Mean nearest-neighbour distance, band gap and density of crystals of space group Amm2

Below, 10 crystals of space group Amm2 are listed together with their mean nearest-neighbour distance, band gap and density. All values were obtained from calculations with LAK in VASP.

```
crystal,mean nearest-neighbour distance (Å),band gap (eV),density (g/cm³)
Si7Sn,2.393,0.74,2.948
Mg3CdSeS3,2.493,2.78,3.053
Be3CdSeS3,2.228,2.43,3.561
Ga4SbP3,2.429,0.51,4.404
KYZr2O6,2.150,4.30,4.675
AlGaIn2Sb3As,2.678,0.19,4.965
AlGa3Bi2P2,2.532,0.00,5.511
Ba2HfTiO6,2.150,3.13,7.004
Ti2TaPd3Ge3,2.582,0.00,9.238
Ta4NbN5,2.241,0.00,13.225
```

Crystals with a larger band gap tend to have a smaller mean nearest-neighbour distance. One departure is seen for Mg3CdSeS3, whose band gap of 2.78 eV is larger than the 0.00 eV of Ta4NbN5, while its mean nearest-neighbour distance of 2.493 Å is larger than the 2.241 Å of Ta4NbN5. A similar exception is presented by AlGaIn2Sb3As in comparison with AlGa3Bi2P2. Although a larger band gap is computed for AlGaIn2Sb3As (0.19 eV, against 0.00 eV for AlGa3Bi2P2), a mean nearest-neighbour distance of 2.678 Å is obtained, which is larger than the value of 2.532 Å for AlGa3Bi2P2.